**Data on films with (010) faces: band gap, ionisation energy and electron affinity**

This table collects calculated band gap, ionisation energy and electron affinity for 13 films with (010) faces, obtained with HSE06 as implemented in VASP 6.6.1. With r2SCAN, the crystal structures had been relaxed prior to the calculations reported here.

| crystal | crystal structure | film | band gap (eV) | ionisation energy (eV) | electron affinity (eV) |
|---|---|---|---|---|---|
| BaNiF4(010) | Cmc2_1 | 7.2 Å | 5.350 | 8.159 | 2.8 |
| MgSc2GeO6(010) | P2_1/c | 5.3 Å | 4.866 | 7.362 | 2.5 |
| Mg5ZnO6(010) | Cmmm | 6.3 Å | 3.781 | 5.473 | 1.7 |
| AlBN2(010) | Pmc2_1 | 20.1 Å | 3.307 | 6.036 | 2.7 |
| V2O5(010) | Pmmn | 5.8 Å | 2.842 | 7.647 | 4.8 |
| AlGa3PN3(010) | Cm | 6.7 Å | 2.675 | 5.943 | 3.3 |
| MgGeP2(010) | Pna2_1 | 4.1 Å | 2.329 | 6.252 | 3.9 |
| Sc3AlInN5(010) | Imm2 | 6.7 Å | 2.071 | 4.522 | 2.5 |
| Pb4Te2SeS(010) | C2/m | 8.8 Å | 1.649 | 5.081 | 3.4 |
| CdSb(010) | Pbca | 8.3 Å | 1.219 | 4.849 | 3.6 |
| Al3GaIn2As3P3(010) | Cm | 6.1 Å | 1.191 | 5.670 | 4.5 |
| OsP2(010) | Pnnm | 5.9 Å | 0.929 | 5.603 | 4.7 |
| In3SbAsP(010) | Imm2 | 6.6 Å | 0.799 | 5.062 | 4.3 |

There is a tendency for the ionisation energy to be higher where the band gap is larger. Compared with MgGeP2(010), Mg5ZnO6(010) has the larger band gap (3.781 eV against 2.329 eV), but its ionisation energy, 5.473 eV, is lower than the 6.252 eV of MgGeP2(010). The ionisation energy ranges from 4.522 eV for Sc3AlInN5(010) to 8.159 eV for BaNiF4(010). The 3 crystals that contain indium have a mean ionisation energy of 5.085 eV, while the others average 6.240 eV.